Here we have 11 point defects in crystals that contain titanium, and for each one the table lists the change in volume per atom and density of states near the Fermi level, which we calculated with PBE in VASP 6.6.1.

```
crystal,crystal structure,defect,change in volume (%),DOS within 0.4 eV of the Fermi level (states/eV per atom)
ZrTi2VC4,Pmmm,"Nb-doped, cell of 32 atoms",1.484,0.313
TiTaAl6,Cmmm,"Nb-doped, cell of 32 atoms",0.055,0.320
Ti3WC4,R-3m,"Mo-doped, cell of 32 atoms",-0.059,0.331
HfTi2CN2,P3m1,25% P,8.824,0.334
Ti4CN3,R-3m,8.33% O,0.283,0.379
TiPdSi2,P2_1/m,6.25% Sn,2.245,0.472
TiAl2,I4_1/amd,"Pb-doped, cell of 24 atoms",2.802,0.490
Ti4VCN4,R3m,25% O,2.152,0.513
TiTaW2Si4,Pmm2,12.5% Zn,0.219,0.517
TiCoSi,P-62m,11.1% Ge,0.639,0.756
Ti,Cmmm,"8.33% Hf, +3% biaxial strain in the (10-10) plane",1.416,1.191
```

The change in volume per atom spans from -0.059 % for Mo-doped Ti3WC4 up to 8.824 % for HfTi2CN2 with 25% P. So here the density of states near the Fermi level doesn't follow the change in volume per atom in any obvious way. Averaged over the 3 crystals that contain nitrogen, the change in volume per atom is 3.753 %, while the others come to 1.100 %.